The rows hold 9 crystals that contain silver. Their degrees of spin polarisation near the Fermi level are calculated values, obtained with r2SCAN in the unnamed plane-wave code. The geometries come from an earlier relaxation with PBE. Unlike the other values, mean atomic mass is taken directly from the formula.

| crystal | structure | mean atomic mass (u) | degree of spin polarisation (%) |
|---|---|---|---|
| Ag2Ir3Ru5 | Cmmm | 129.78 | 8 |
| Co2CuAg | P4mm | 72.32 | 58 |
| NiAgRu | Fmm2 | 89.21 | 47 |
| Ni2AgAu | C2/m | 105.56 | 66 |
| CoAgPdPt | Pmmm | 117.08 | 55 |
| FeAgSnSb | Pmn2_1 | 101.05 | 26 |
| Cu2AgF4 | Cmmm | 44.42 | 100 |
| CoAg | R-3m | 83.40 | 51 |
| GdAgHgPt | F-43m | 165.20 | 20 |

Degree of spin polarisation near the Fermi level and mean atomic mass run in opposite directions, as a rule. A higher degree of spin polarisation near the Fermi level mostly comes with a lower mean atomic mass. One exception is Ni2AgAu. Its degree of spin polarisation near the Fermi level is higher than that of CoAg, 66 % against 51 %. Yet its mean atomic mass is higher, 105.56 u against 83.40 u.

A further exception: CoAgPdPt has a higher degree of spin polarisation near the Fermi level than NiAgRu (55 % vs. 47 %), but its mean atomic mass is higher (117.08 u vs. 89.21 u). The degree of spin polarisation near the Fermi level ranges from 8 % for Ag2Ir3Ru5 to 100 % for Cu2AgF4.

Not every crystal here is known to be makeable. Calculations of this kind cannot tell, and some exist only on paper.